Calculated lattice parameter c and Debye temperature for crystals with the hcp structure

For 14 crystals with the hcp structure, I give the lattice parameter c and Debye temperature below. These are calculated values, obtained with MACE-MPA-0 as implemented in MACE.

```
crystal   c (Å)  elastic Debye temperature (K)
Ru       4.3008                          580.2
Cu       4.2108                          335.0
Os       4.3269                          496.3
Li       4.9469                          387.0
Ni       4.0602                          460.0
Tc       4.3588                          384.3
Hf       5.0579                          230.9
Sn       5.5870                           90.6
Zn       4.9845                          237.6
Mg       5.1756                          381.5
Be       3.5384                         1376.3
Co       4.0263                          481.9
Sc       5.1084                          345.5
Au       4.8440                          145.2
```

Crystals with a larger lattice parameter c mostly have a lower Debye temperature, though not in every case. Mg and Au do not fit the tendency. With 5.1756 Å against 4.8440 Å, Mg has the larger lattice parameter c, while its Debye temperature of 381.5 K is higher than the 145.2 K of Au. Sn has the largest lattice parameter c here (5.5870 Å), while Be has the smallest (3.5384 Å).